For 6 crystals that contain silicon, the minimum direct gaps were calculated with RPBE+D3(BJ) using PySCF and are given below. The crystal structures were relaxed beforehand with PBE. Only the chemical formula is needed for the mean atomic mass, so it is not a result of the calculations.

```
crystal  structure  minimum direct gap (eV)  mean atomic mass (u)
Si3N4       P6_3/m                    4.479                  20.0
GeSiC2        P3m1                    3.293                  31.2
Si3GeC4       P3m1                    2.814                  25.6
Si3SnC4       P3m1                    2.732                  31.4
SiSnC2        P3m1                    2.377                  42.7
SiPbC2        P3m1                    0.715                  64.8
```

Among these crystals, the minimum direct gap is largest for Si3N4, at 4.479 eV, and smallest for SiPbC2, at 0.715 eV. The minimum direct gap and the mean atomic mass tend to run in opposite directions: a larger minimum direct gap usually comes with a lower mean atomic mass. GeSiC2 does not follow this tendency: its minimum direct gap is larger than that of Si3GeC4 (3.293 eV compared with 2.814 eV), yet its mean atomic mass is higher (31.2 u compared with 25.6 u).